The table below lists the Poisson's ratio, volume per atom and formation energy of 10 crystals that contain phosphorus, all calculated with PBE in CP2K.

```
crystal,Poisson's ratio,volume per atom (Å³),formation energy (eV/atom)
B2PN (R3m),0.1598,8.872,-0.30
GaB3P4 (P-43m),0.1858,13.867,-0.23
NiP2 (C2/c),0.2381,14.965,-0.38
TaP (I4_1md),0.2553,15.825,-0.98
Al4P3N (P-43m),0.2527,17.757,-0.67
Al4BiP3 (Amm2),0.2546,23.529,-0.38
Al2InSbP2 (P3m1),0.2641,25.693,-0.34
In3AsP2 (I-4m2),0.2783,27.678,-0.25
AlInSbP (R3m),0.2659,28.232,-0.25
Ca3GeP (Pm-3m),0.2443,31.969,-0.59
```

Of the crystals in the table, In3AsP2 has the highest Poisson's ratio, 0.2783, and B2PN has the lowest, 0.1598. In most cases, the crystal with the higher Poisson's ratio also has the larger volume per atom.

The tendency does not hold for TaP and Ca3GeP. The Poisson's ratio of TaP is higher, 0.2553 against 0.2443, but its volume per atom, 15.825 Å³, is smaller than that of Ca3GeP, 31.969 Å³. The 3 crystals that contain indium have a mean Poisson's ratio of 0.2694, the others one of 0.2272.

It is common for PBE to give slightly larger volumes than measured, and correspondingly slightly low densities.